The table below covers 6 nitrogen-doped crystals. For each one it gives the maximum atomic spin moment and gap between filled and empty levels as I computed them with HSE06 in VASP. All geometries had been relaxed with PBE+D3(BJ) before I ran these calculations.

```
crystal	crystal structure	defect	max. spin moment of an atom (μB)	gap between filled and empty levels (eV)
TiSnS4	P-3m1	N-doped, −0.8% biaxial strain in the (0001) plane, cell of 24 atoms	0.3	0.4
SnS2	P6_3mc	N-doped, cell of 24 atoms	0.6	1.5
SnSeS	P3m1	N-doped, cell of 24 atoms	0.6	0.7
Sn2Se3S	P3m1	N-doped, cell of 24 atoms	0.5	0.4
GaInTeSe	R3m	N-doped, +1% biaxial strain in the (0001) plane, cell of 28 atoms	0.1	0.0
PtSnSe2S2	P3m1	N-doped, cell of 24 atoms	0.6	0.5
```

In general, the gap between filled and empty levels and the maximum atomic spin moment go up together here. Where the gap between filled and empty levels is larger, the maximum atomic spin moment tends to be larger too. Of all the entries, N-doped SnS2 comes out with the largest gap between filled and empty levels (1.5 eV), while the smallest gap between filled and empty levels belongs to N-doped GaInTeSe (0.0 eV).